Computed values of lattice parameter a and maximum zone-centre phonon frequency without LO shift: crystals of space group P3m1 that contain chlorine

This table contains calculated lattice parameter a and maximum zone-centre phonon frequency without LO shift for 7 crystals of space group P3m1 that contain chlorine. Method: PET-OMat-S+D3(BJ). Program: UPET.

| crystal | a (Å) | max. phonon at Γ, no LO shift (cm⁻¹) |
|---|---|---|
| ZrPCl | 3.652 | 352.56 |
| Cu5AgCl6 | 3.743 | 283.59 |
| Zn2BrCl3 | 3.612 | 267.71 |
| ZnPbNCl | 3.579 | 700.96 |
| ZnCdNCl | 3.746 | 591.38 |
| ZnHgNCl | 3.814 | 558.27 |
| Mg2BrCl3 | 3.676 | 379.69 |

ZnPbNCl has the smallest lattice parameter a in the table, at 3.579 Å. The largest lattice parameter a, 3.814 Å, is found for ZnHgNCl. Sorting the entries by maximum zone-centre phonon frequency without LO shift does not bring the lattice parameter a into any clear order.